Computed maximum zone-centre phonon frequency without LO shift, net spin moment per atom, lattice parameter a and density of states near the Fermi level for a set of crystals of the Cu3Au type

The table below lists the maximum zone-centre phonon frequency without LO shift, net spin moment per atom, lattice parameter a and density of states near the Fermi level of 8 crystals of the Cu3Au type, as calculated with r2SCAN in the unnamed plane-wave code.

<table>
<tr><th>crystal</th><th>max. phonon at Γ, no LO shift (cm⁻¹)</th><th>net moment per atom (μB)</th><th>a (Å)</th><th>DOS within 0.2 eV of the Fermi level (states/eV per atom)</th></tr>
<tr><td>Fe3Pt</td><td>276.04</td><td>2.33</td><td>3.745</td><td>0.94</td></tr>
<tr><td>Co3Pt</td><td>223.83</td><td>1.58</td><td>3.653</td><td>0.68</td></tr>
<tr><td>FeNi3</td><td>291.95</td><td>1.32</td><td>3.514</td><td>0.59</td></tr>
<tr><td>FePt3</td><td>186.62</td><td>1.21</td><td>3.891</td><td>0.75</td></tr>
<tr><td>TiCu3</td><td>242.63</td><td>0.40</td><td>3.741</td><td>1.20</td></tr>
<tr><td>MnBe3</td><td>587.04</td><td>0.34</td><td>3.256</td><td>0.32</td></tr>
<tr><td>Al3Mo</td><td>355.03</td><td>0.32</td><td>3.923</td><td>0.54</td></tr>
<tr><td>GaNi3</td><td>289.15</td><td>0.24</td><td>3.539</td><td>0.57</td></tr>
</table>

The maximum zone-centre phonon frequencies without LO shift roughly run against the densities of states near the Fermi level, with the lower maximum zone-centre phonon frequencies without LO shift found mostly among the crystals of higher density of states near the Fermi level. Compare Fe3Pt and Co3Pt: the density of states near the Fermi level is higher for Fe3Pt (0.94 states/eV per atom against 0.68 states/eV per atom), whereas the maximum zone-centre phonon frequency without LO shift of Fe3Pt is higher (276.04 cm⁻¹ against 223.83 cm⁻¹). This does not follow the tendency. Averaged over the 3 crystals that contain platinum, the maximum zone-centre phonon frequency without LO shift is 228.83 cm⁻¹. For the remaining crystals the mean is 353.16 cm⁻¹. Of the crystals listed, MnBe3 has the highest maximum zone-centre phonon frequency without LO shift, 587.04 cm⁻¹, and FePt3 has the lowest maximum zone-centre phonon frequency without LO shift, 186.62 cm⁻¹.